Band gaps computed for crystals that contain nitrogen

Values of band gaps for 10 crystals that contain nitrogen follow. They were calculated with r2SCAN in VASP 6.6.1. Unlike the other columns, the mean atomic mass is taken from the formula.

```
crystal   structure  mean atomic mass (u)  band gap (eV)
BN             Cmm2                    12           4.84
Si3N4        P6_3/m                    20           4.99
Al4AsN3       P-43m                    28           0.00
Si3Ge3N8        P-6                    30           3.78
LaAl3N4          Cm                    34           2.46
Ga3AlN4       P-43m                    37           2.79
Ge3N4        P6_3/m                    39           2.58
ZrN2       I4_1/amd                    40           0.00
GaN            Cmm2                    42           2.03
Y2AsN          R-3m                    67           0.00
```

In most cases a crystal with a larger band gap has a lower mean atomic mass. The trend does not hold for Ge3N4 and Al4AsN3. Ge3N4 has the larger band gap, 2.58 eV against 0.00 eV, but its mean atomic mass is higher, 39 u against 28 u.